# Calculated elastic constant C11 and lattice parameter a of crystals with the cubic perovskite structure

For 12 crystals with the cubic perovskite structure, the elastic constant C11 and lattice parameter a were calculated with PET-OMat-S using UPET 0.3.1, and the results are collected in the following table.

| crystal | C11 (GPa) | a (Å) |
|---|---|---|
| CsMgF3 | 95.32 | 4.2543 |
| YTiS3 | 165.18 | 4.6712 |
| BaNbO3 | 301.07 | 4.1521 |
| CaTiO3 | 326.27 | 3.8881 |
| SrMoO3 | 215.78 | 4.0662 |
| VAlO3 | 344.63 | 3.6409 |
| SmAuO3 | 251.18 | 4.1278 |
| BaTaO3 | 329.86 | 4.1269 |
| BaPbO3 | 201.41 | 4.3518 |
| BaSnO3 | 247.94 | 4.1891 |
| RuPbO3 | 227.13 | 3.9903 |
| LuFeTe3 | 31.20 | 5.1474 |

As a rule, though not without exceptions, the crystals whose lattice parameter a is larger are those whose elastic constant C11 is lower. A case that does not fit is that of BaNbO3 and SrMoO3. The lattice parameter a is 4.1521 Å for BaNbO3 and 4.0662 Å for SrMoO3, and the elastic constant C11 is 301.07 GPa and 215.78 GPa, so the crystal with the larger lattice parameter a here has the higher elastic constant C11. In this set, VAlO3 stands at the top in elastic constant C11, with 344.63 GPa, and LuFeTe3 at the bottom, with 31.20 GPa.